# Table of maximum gap near the Fermi level, maximum shift of a host atom and defect formation energy for point defects in crystals that contain nitrogen

The table holds 8 point defects in crystals that contain nitrogen with their maximum gap near the Fermi level, maximum shift of a host atom and defect formation energy, all calculated with PBE using VASP.

| crystal | crystal structure | defect | max. gap near the Fermi level (eV) | max. shift of a host atom (Å) | defect formation energy (eV) |
|---|---|---|---|---|---|
| Ge3N4 | I-43d | F interstitial, cell of 29 atoms | 1.372 | 0.24 | 1.140 |
| Sc4InN5 | C2/m | Sc vacancy (site 1 of 2), cell of 29 atoms | 1.125 | 0.16 | 8.886 |
| Si2GeN4 | Cc | Si-on-Ge antisite, cell of 28 atoms | 3.244 | 0.10 | -2.454 |
| Ge2SiN4 | Imma | Ge-on-Si antisite, cell of 28 atoms | 2.292 | 0.08 | 2.529 |
| Sc2AlInN4 | Pmmm | In-on-Sc antisite, cell of 32 atoms | 1.199 | 0.18 | 4.559 |
| Al5InN6 | Cm | Cu interstitial, cell of 37 atoms | 1.930 | 0.18 | 5.771 |
| Sc2InN3 | I4/mmm | O interstitial, cell of 31 atoms | 1.101 | 0.65 | 0.779 |
| Zr3Ge3N8 | C2 | Ge vacancy (site 2 of 2), cell of 27 atoms | 0.955 | 1.09 | 4.446 |

The Ge vacancy in Zr3Ge3N8 has the largest maximum shift of a host atom in the table (1.09 Å), and the Ge-on-Si antisite in Ge2SiN4 has the smallest maximum shift of a host atom (0.08 Å). Where the maximum shift of a host atom is larger, the maximum gap near the Fermi level is usually smaller. The rule is not strict. Compare the F interstitial in Ge3N4 and the Sc vacancy in Sc4InN5. The maximum shift of a host atom of the F interstitial in Ge3N4 is larger (0.24 Å against 0.16 Å), and still its maximum gap near the Fermi level is larger (1.372 eV against 1.125 eV). These are neutral defects, and their energies assume atoms are exchanged with the pure elements.